For 12 point defects in crystals that contain oxygen, maximum gap near the Fermi level and maximum atomic spin moment as calculated with PBE using VASP.

| crystal | crystal structure | defect | max. gap near the Fermi level (eV) | max. spin moment of an atom (μB) |
|---|---|---|---|---|
| Li2MgMn3O8 | R-3m | Li vacancy, cell of 55 atoms | 0.8 | 2.783 |
| Ta3VO10 | Pm | 5% N | 0.4 | 0.537 |
| Rb2PbO3 | Cmc2_1 | Al-doped, cell of 36 atoms | 0.7 | 0.533 |
| Ba2SrSn3O9 | P-3m1 | Sn vacancy (site 1 of 2), cell of 29 atoms | 1.0 | 0.520 |
| SrTi2PbO6 | Pmm2 | 16.7% N | 0.9 | 0.490 |
| SiO2 | P1 | B-doped, cell of 48 atoms | 5.2 | 0.328 |
| MgZnO2 | R3m | Zn vacancy, cell of 27 atoms | 2.0 | 0.264 |
| CsLiTeO4 | I-4 | V-doped, cell of 28 atoms | 2.4 | 0.219 |
| TiSiO4 | P2 | In-doped, cell of 36 atoms | 3.6 | 0.131 |
| SnO2 | – | 25% In, sheet | 2.5 | 0.125 |
| Al2O3 | R-3 | Cd-doped, cell of 40 atoms | 4.7 | 0.103 |
| Zr3HfO8 | Amm2 | Lu-doped, cell of 24 atoms | 4.2 | 0.069 |

On the whole, the larger the maximum gap near the Fermi level, the smaller the maximum atomic spin moment. An exception is B-doped SiO2: its maximum gap near the Fermi level is larger than that of SnO2 with 25% In (5.2 eV against 2.5 eV), yet its maximum atomic spin moment is larger (0.328 μB against 0.125 μB). Maximum atomic spin moment is largest for the Li vacancy in Li2MgMn3O8 (2.783 μB) and smallest for Lu-doped Zr3HfO8 (0.069 μB).